A look at density of states near the Fermi level and work function in films that contain titanium

For 13 films that contain titanium, we calculated the density of states near the Fermi level and work function with PBE, using CP2K 2026.2, and gathered the results in the table. The structures themselves were not relaxed in these calculations. That step had been done earlier with PBEsol.

| crystal | crystal structure | film | DOS within 0.2 eV of the Fermi level (states/eV per atom) | work function (eV) |
|---|---|---|---|---|
| Ti2AlCo4Ag(100) | Cmmm | 9.1 Å | 0.67 | 4.2 |
| TiPd3(111) | Cu3Au type | 6.7 Å | 0.47 | 4.7 |
| Ti2NbSi3(100) | – | 11 Å, Nb at the surface | 0.60 | 3.9 |
| Zr2Ti2NbN5(010) | Immm | 6.6 Å | 0.36 | 2.6 |
| TiAlCoRh(110) | P4mm | 6.4 Å | 0.53 | 4.6 |
| Hf2TiC3(010) | Cmmm | 6.8 Å | 0.22 | 4.2 |
| LaTiGe2(001) | Cmcm | 8.3 Å | 1.06 | 3.2 |
| Hf4TiC5(100) | C2/m | 4.6 Å | 0.78 | 4.1 |
| TiAlCuIr(110) | – | 8 Å, Ti at the surface | 0.61 | 4.2 |
| Ti3Au(111) | Cu3Au type | 7.0 Å | 1.50 | 4.3 |
| TiN(110) | rock salt | 17.8 Å | 0.42 | 3.1 |
| TiAl(110) | – | 10 Å, Al at the surface | 0.88 | 4.2 |
| Ti3Sn(110) | Fm-3m | 4.6 Å | 1.27 | 4.1 |

TiPd3(111) has the largest work function in the table, at 4.7 eV, and Zr2Ti2NbN5(010) the smallest, at 2.6 eV. In this set, the work function does not follow the density of states near the Fermi level in any obvious way.